We now look at 8 strontium-doped crystals that contain oxygen. Their gap between filled and empty levels and substitution energy, as given below, come from PBE calculations carried out in Quantum ESPRESSO.

```
crystal        crystal structure                      defect  gap between filled and empty levels (eV)  substitution energy (eV)
Na2AlInSi4O12                 C2  Sr-doped, cell of 40 atoms                                       0.0                     0.222
LaYAl2O6                     R32  Sr-doped, cell of 40 atoms                                       0.0                     3.364
LaNbO4                    I4_1/a  Sr-doped, cell of 24 atoms                                       0.0                     3.874
LaYScAlO6                     R3  Sr-doped, cell of 40 atoms                                       0.0                     3.562
CaSnO3          cubic perovskite  Sr-doped, cell of 40 atoms                                       1.3                    −0.526
BaO2                      I4/mmm  Sr-doped, cell of 24 atoms                                       2.3                     0.102
Ba3Zr2HfO9                 P-3m1  Sr-doped, cell of 30 atoms                                       3.3                     0.175
BaWO4                     I4_1/a  Sr-doped, cell of 24 atoms                                       4.6                     0.105
```

Sr-doped LaNbO4 has the highest substitution energy of the table, 3.874 eV. At the other end is Sr-doped CaSnO3, with −0.526 eV. There is a general tendency for the gap between filled and empty levels to be smaller in crystals whose substitution energy is higher. Not every pair follows this. Although Sr-doped Ba3Zr2HfO9 has a higher substitution energy than Sr-doped CaSnO3 (0.175 eV against −0.526 eV), its gap between filled and empty levels is larger (3.3 eV against 1.3 eV). The mean substitution energy is 3.600 eV among the 3 crystals that contain lanthanum and 0.016 eV among the rest.